### Ionisation energy, minimum direct gap and electron affinity across films that contain lithium

The following table collects calculated values of the ionisation energy, minimum direct gap and electron affinity for 6 films that contain lithium. Each value was obtained with optB88-vdW, as implemented in SIESTA. The geometries used here come from an earlier relaxation with PBE.

| crystal | crystal structure | film | ionisation energy (eV) | minimum direct gap (eV) | electron affinity (eV) |
|---|---|---|---|---|---|
| Li2Nb2SeO5(10-11) | – | 9 Å, Se at the surface | 6.699 | 2.08 | 4.682 |
| LiGaSe2(11-20) | R3m | 10.1 Å | 5.652 | 1.00 | 4.654 |
| Li2Nb2SO5(10-11) | – | 9 Å, S at the surface | 6.893 | 2.44 | 4.535 |
| LiScS2(11-20) | R-3m | 5.5 Å | 4.891 | 0.96 | 3.931 |
| LiNbO3(10-11) | – | 9 Å, O at the surface | 7.373 | 3.66 | 3.810 |
| LiGaS2(110) | I-42d | 10.0 Å | 6.369 | 2.74 | 3.625 |

Crystals with a higher ionisation energy tend to have a larger minimum direct gap as well. The tendency does not hold for Li2Nb2SeO5(10-11) and LiGaS2(110). Of the two, Li2Nb2SeO5(10-11) has the higher ionisation energy, at 6.699 eV compared with 6.369 eV. Its minimum direct gap, however, is smaller: 2.08 eV compared with 2.74 eV. The ionisation energy ranges from 4.891 eV for LiScS2(11-20) to 7.373 eV for LiNbO3(10-11). The 3 crystals that contain niobium have a mean ionisation energy of 6.988 eV. For the others, the mean is 5.637 eV.